**A look at longitudinal speed of sound, elastic constant C11 and basal-plane thermal expansion coefficient at 300 K in crystals that contain lead**

None of the values below were measured. The longitudinal speed of sound, elastic constant C11 and basal-plane thermal expansion coefficient at 300 K of these 7 crystals that contain lead were calculated with PET-OMAD-S in UPET 0.3.1.

```
crystal            longitudinal speed of sound (km/s)  C11 (GPa)  basal-plane thermal expansion coefficient at 300 K (×10⁻⁶/K)
Pb3Te2S (P-3m1)                                   2.9         71                                                           −24
Pb3TeSe2 (P-3m1)                                  3.0         75                                                            28
CdPb2Se3 (P-3m1)                                  3.2         80                                                             4
PbClF (P4/nmm)                                    3.3         83                                                            34
MgPbTeSe (R3m)                                    3.5         80                                                            24
SnPb2S3 (P-3m1)                                   3.5         87                                                            31
MgPb2SeS2 (P-3m1)                                 3.8         86                                                            22
```

Looking at elastic constant C11 alone, SnPb2S3 leads with 87 GPa, and Pb3Te2S trails with 71 GPa. By and large, the higher the longitudinal speed of sound, the higher the elastic constant C11. Not every pair fits. With a longitudinal speed of sound of 3.5 km/s, MgPbTeSe is ahead of PbClF at 3.3 km/s, but its elastic constant C11 of 80 GPa is lower than the 83 GPa of PbClF.